With r2SCAN+D4 in VASP, the minimum direct gap, ionisation energy and electron affinity were calculated for 8 films with (11-20) faces, and the table collects the results. Before these calculations, the structures were relaxed with PBE.

| crystal | crystal structure | film | minimum direct gap (eV) | ionisation energy (eV) | electron affinity (eV) |
|---|---|---|---|---|---|
| HgCdSe2(11-20) | P3m1 | 8.8 Å | 1.4 | 5.92 | 4.568 |
| Al4SbAs2P(11-20) | – | 8 Å, Sb at the surface | 1.5 | 5.41 | 4.188 |
| GaInSb2(11-20) | P3m1 | 4.5 Å | 1.5 | 5.27 | 3.725 |
| Li2Ga2TeSe3(11-20) | – | 8 Å, Te at the surface | 1.6 | 5.94 | 4.349 |
| Ga2InSb2As(11-20) | P3m1 | 4.4 Å | 1.6 | 5.22 | 3.813 |
| LiGaSe2(11-20) | – | 8 Å, Se at the surface | 1.7 | 6.04 | 4.324 |
| Cd2SeS(11-20) | P3m1 | 8.6 Å | 2.1 | 6.27 | 4.189 |
| LiCl(11-20) | wurtzite | 11.8 Å | 6.6 | 7.95 | 1.323 |

As a tendency, crystals whose minimum direct gap is larger also have a higher ionisation energy. A counterexample is Ga2InSb2As(11-20), whose minimum direct gap of 1.6 eV is larger than the 1.4 eV of HgCdSe2(11-20), while its ionisation energy, 5.22 eV, is lower than the 5.92 eV found for HgCdSe2(11-20). The minimum direct gap ranges from 1.4 eV for HgCdSe2(11-20) to 6.6 eV for LiCl(11-20).